Each row gives the band gap, density and mean nearest-neighbour distance of one of 11 crystals of three elements, as calculated with CAM-B3LYP in VASP.

| crystal | structure | band gap (eV) | density (g/cm³) | mean nearest-neighbour distance (Å) |
|---|---|---|---|---|
| LiInO2 | R-3m | 7.19 | 5.882 | 2.1970 |
| AlAgS2 | P3m1 | 5.66 | 4.432 | 2.4190 |
| LiInS2 | R-3m | 5.47 | 4.122 | 2.6377 |
| AlCuSe2 | I-42d | 5.01 | 4.651 | 2.4157 |
| KLuTe2 | R-3m | 4.80 | 5.577 | 3.1795 |
| KGdTe2 | R-3m | 4.44 | 5.098 | 3.2438 |
| LiInSe2 | R-3m | 4.31 | 5.376 | 2.7668 |
| AlAuSe2 | I-42d | 3.76 | 6.458 | 2.4622 |
| HgPbS2 | P-4m2 | 3.71 | 6.309 | 2.6658 |
| Hg3PbS4 | P-43m | 3.52 | 6.816 | 2.6221 |
| In4BiSb3 | P-43m | 1.69 | 6.078 | 2.8352 |

Of all entries, Hg3PbS4 has the highest density, at 6.816 g/cm³, and LiInS2 the lowest, at 4.122 g/cm³. On the whole, as density rises, band gap falls, with some departures. LiInO2 and AlCuSe2 do not fit. The density is higher for LiInO2 (5.882 g/cm³ against 4.651 g/cm³), while the band gap of LiInO2 is larger (7.19 eV against 5.01 eV). Going down the group gives no monotonic change in density: LiInO2 5.882 g/cm³, LiInS2 4.122 g/cm³, LiInSe2 5.376 g/cm³.